**Calculated outward shift of the neighbours, defect formation energy and maximum shift of a host atom of point defects in crystals that contain gold**

We calculate the outward shift of the neighbours, defect formation energy and maximum shift of a host atom of 17 point defects in crystals that contain gold with r2SCAN, using VASP 6.6.1, and collect the results in the table below.

| crystal | crystal structure | defect | mean outward shift of neighbours (Å) | defect formation energy (eV) | max. shift of a host atom (Å) |
|---|---|---|---|---|---|
| Ga2Au | antifluorite | Ga-on-Au antisite, cell of 24 atoms | 0.03 | 0.10 | 0.03 |
| Cu3Au | Cu3Au type | Cu-on-Au antisite, cell of 32 atoms | -0.06 | 0.17 | 0.06 |
| CuAu3 | Cu3Au type | Cu vacancy, cell of 31 atoms | -0.01 | 0.23 | 0.01 |
| RbIn6Au4 | P-6m2 | Au-on-In antisite (11-fold site), cell of 33 atoms | -0.04 | 0.35 | 0.13 |
| AgAuTe4 | P2/c | Ag-on-Au antisite, cell of 24 atoms | 0.04 | 0.39 | 0.04 |
| Li2CdAu | Heusler | Cd vacancy, cell of 31 atoms | -0.21 | 0.52 | 0.21 |
| AgAu3 | Cu3Au type | Au vacancy, cell of 31 atoms | -0.05 | 0.55 | 0.07 |
| Ag2AuSn | P4/mmm | Au vacancy, cell of 31 atoms | -0.03 | 0.58 | 0.04 |
| Au2O3 | Fdd2 | O vacancy (2-fold site), cell of 29 atoms | -0.18 | 0.65 | 0.21 |
| Mg5Au | R32 | Mg vacancy (next to 2 Au and 10 Mg), cell of 23 atoms | -0.05 | 0.80 | 0.24 |
| Sr2Au2AsP | P-6m2 | Au vacancy (next to 3 P), cell of 23 atoms | 0.02 | 0.88 | 0.09 |
| AuPd | R-3m | Pd vacancy, cell of 31 atoms | -0.03 | 1.05 | 0.05 |
| Li2AuGe | F-43m | Li vacancy (next to 4 Au and 4 Li), cell of 31 atoms | -0.24 | 1.26 | 0.49 |
| NaAu2 | cubic Laves | Na vacancy, cell of 23 atoms | -0.04 | 1.49 | 0.21 |
| AuPd3 | Cu3Au type | Au vacancy, cell of 31 atoms | -0.06 | 1.61 | 0.06 |
| YAuSn | P6_3mc | Sn vacancy, cell of 35 atoms | -0.15 | 2.77 | 0.42 |
| InAuO2 | R-3m | Au-on-In antisite, cell of 28 atoms | 0.08 | 5.61 | 0.08 |

The table shows a tendency for the maximum shift of a host atom to decrease as the outward shift of the neighbours increases. A case that does not fit is the comparison of the Au-on-In antisite in InAuO2 (outward shift of the neighbours 0.08 Å, maximum shift of a host atom 0.08 Å) with the Au vacancy in Ag2AuSn (outward shift of the neighbours -0.03 Å, maximum shift of a host atom 0.04 Å), where the larger outward shift of the neighbours is accompanied by a larger maximum shift of a host atom. The largest value of the maximum shift of a host atom belongs to the Li vacancy in Li2AuGe (0.49 Å) and the smallest to the Cu vacancy in CuAu3 (0.01 Å).

The defects are neutral, and their energies refer to atoms exchanged with the pure elements.